The table below lists the effective electron mass and minimum direct gap of 12 crystals of three elements, all calculated with PBE+D3(BJ) in Quantum ESPRESSO 7.5. Before these calculations, the structures were relaxed with a different method, PBE.

```
crystal	electron mass (mₑ)	minimum direct gap (eV)
GaInP2 (P3m1)	0.07	0.65
GaBP2 (R3m)	0.33	1.17
AlB5P6 (Cm)	0.32	1.43
AlAgO2 (R-3m)	0.27	1.73
SnCO4 (Cc)	0.60	1.90
Al2AsP (R3m)	0.33	2.08
Al2GaN3 (Immm)	0.37	2.63
Na3BrCl2 (P-6m2)	0.39	3.89
LaClO (P4/nmm)	0.89	4.16
CsSrBr3 (P1)	0.37	4.40
GaPO4 (P3_121)	0.52	4.57
MgZnF4 (Cmmm)	0.51	4.89
```

The minimum direct gap ranges from 0.65 eV for GaInP2 to 4.89 eV for MgZnF4. Sorting the crystals by minimum direct gap reveals a general tendency for the effective electron mass to be larger where the minimum direct gap is larger. A counterexample is provided by CsSrBr3, whose minimum direct gap of 4.40 eV is larger than the 1.90 eV of SnCO4, while its effective electron mass of 0.37 mₑ is smaller than that of SnCO4, which is 0.60 mₑ.